Calculations with MACE-MPA-0, performed in MACE 0.3.16, yield the formation energy, lattice parameter b and lattice parameter a of the 7 crystals of space group Cmm2 that contain nickel listed below. The calculations do not show which of these crystals can actually be prepared. Some have been described only theoretically.

\begin{tabular}{lrrr}
\hline
crystal & formation energy (eV/atom) & b (Å) & a (Å) \\
\hline
SrCaZn5Ni5 & -0.23 & 9.040 & 5.33 \\
ZrCoNi5Si6 & -0.58 & 8.507 & 4.88 \\
ZrCo3Ni3Si6 & -0.58 & 8.460 & 4.89 \\
ZrCo5NiSi6 & -0.58 & 8.441 & 4.91 \\
Ni3Pt5 & -0.05 & 7.632 & 5.44 \\
FeCo2Ni2W3 & 0.05 & 7.410 & 5.22 \\
Fe3Co2Ni2W & 0.02 & 7.232 & 5.08 \\
\hline
\end{tabular}

Crystals with a larger lattice parameter a tend to have a higher formation energy as well. Of SrCaZn5Ni5 and Fe3Co2Ni2W, it is SrCaZn5Ni5 that has the larger lattice parameter a (5.33 Å, against 5.08 Å for Fe3Co2Ni2W). Its formation energy, however, is lower: −0.23 eV/atom against 0.02 eV/atom. Averaged over the 3 crystals that contain zirconium, the lattice parameter a is 4.89 Å, compared with 5.27 Å for the others. The lattice parameter a ranges from 4.88 Å for ZrCoNi5Si6 to 5.44 Å for Ni3Pt5.